## Table: change in volume per atom, distance to the site's neighbours and density of states near the Fermi level of point defects in crystals that contain titanium

You'll find 11 point defects in crystals that contain titanium listed below together with their change in volume per atom, distance to the site's neighbours and density of states near the Fermi level, each calculated with PBEsol using Quantum ESPRESSO.

```
crystal   crystal structure                                           defect  change in volume (%)  mean distance to neighbours (Å)  DOS within 0.4 eV of the Fermi level (states/eV per atom)
TiAu2                I4/mmm  20% Zr, −0.8% biaxial strain in the (001) plane                  1.45                           2.8379                                                       0.61
Zr3TiC4               Pm-3m                       Cl-doped, cell of 32 atoms                  2.42                           2.4502                                                       0.23
TiN               rock salt                       Na-doped, cell of 54 atoms                  0.47                           2.1931                                                       0.38
HfTiNbC3               P3m1                                          16.7% N                 -0.81                           2.2573                                                       0.27
TiCrN2               P4/mmm                       Ni-doped, cell of 32 atoms                  0.09                           2.1168                                                       0.52
Ti4CN3                Pm-3m                        O-doped, cell of 32 atoms                 -0.04                           2.1897                                                       0.39
Ti5NbN6               P-3m1                                          16.7% C                  1.09                           2.1336                                                       0.38
Ti2C               I4_1/amd                        O-doped, cell of 24 atoms                 -1.01                           2.0845                                                       0.57
HfTiCN                  R3m                                           25% Zr                  0.35                           2.2444                                                       0.28
Ti3CrN4               Pm-3m                       Bi-doped, cell of 32 atoms                  5.33                           2.2697                                                       0.36
Ti2NbVN4               Pmmm                                            25% H                 -1.83                           2.1297                                                       0.52
```

The change in volume per atom is largest for Bi-doped Ti3CrN4, at 5.33 %, and smallest for Ti2NbVN4 with 25% H, at -1.83 %. On the whole, crystals with a larger distance to the site's neighbours also have a larger change in volume per atom, though not without exceptions. HfTiNbC3 with 16.7% N goes against this: its distance to the site's neighbours is larger than that of Ti5NbN6 with 16.7% C (2.2573 Å against 2.1336 Å), yet its change in volume per atom is smaller (-0.81 % against 1.09 %). Compare HfTiCN with 25% Zr and Bi-doped Ti3CrN4: nearly equal in distance to the site's neighbours (2.2444 Å, 2.2697 Å), yet clearly apart in change in volume per atom (0.35 %, 5.33 %).